Log entry: surface energy and density of states near the Fermi level of films with (001) faces

Calculated values, PBE in VASP: surface energy and density of states near the Fermi level for 12 films with (001) faces, one row per crystal.

<table>
<tr><th>crystal</th><th>crystal structure</th><th>film</th><th>surface energy (J/m²)</th><th>DOS within 0.2 eV of the Fermi level (states/eV per atom)</th></tr>
<tr><td>ZrHf2C3(001)</td><td>Immm</td><td>9.9 Å</td><td>3.6</td><td>0.33</td></tr>
<tr><td>Fe4Co(001)</td><td>I4/mmm</td><td>14.3 Å</td><td>2.6</td><td>0.98</td></tr>
<tr><td>Ta2NbSi6(001)</td><td>C222</td><td>19.8 Å</td><td>2.4</td><td>0.59</td></tr>
<tr><td>NbIrGe(001)</td><td>Pnma</td><td>14.9 Å</td><td>2.3</td><td>0.63</td></tr>
<tr><td>TiSiGe(001)</td><td>P2/c</td><td>6.1 Å</td><td>1.6</td><td>0.71</td></tr>
<tr><td>TiSi2(001)</td><td>Cmcm</td><td>9.0 Å</td><td>1.6</td><td>0.36</td></tr>
<tr><td>ZrC(001)</td><td>rock salt</td><td>18.8 Å</td><td>1.6</td><td>0.14</td></tr>
<tr><td>TaC(001)</td><td>rock salt</td><td>11.1 Å</td><td>1.5</td><td>0.33</td></tr>
<tr><td>NbC(001)</td><td>rock salt</td><td>4.5 Å</td><td>1.5</td><td>0.37</td></tr>
<tr><td>Ni2Ge(001)</td><td>Pnma</td><td>10.9 Å</td><td>1.5</td><td>0.52</td></tr>
<tr><td>LaMnSi2(001)</td><td>Cmcm</td><td>8.1 Å</td><td>1.3</td><td>0.64</td></tr>
<tr><td>PtBiTe(001)</td><td>P2_13</td><td>10.1 Å</td><td>0.4</td><td>0.43</td></tr>
</table>

I checked whether the surface energy tracks the density of states near the Fermi level, and in this set it does not in any clear way. Fe4Co(001) has the highest density of states near the Fermi level in the table (0.98 states/eV per atom), and ZrC(001) has the lowest density of states near the Fermi level (0.14 states/eV per atom). Averaged over the 4 crystals that contain carbon, the density of states near the Fermi level is 0.29 states/eV per atom. For the rest it is 0.61 states/eV per atom.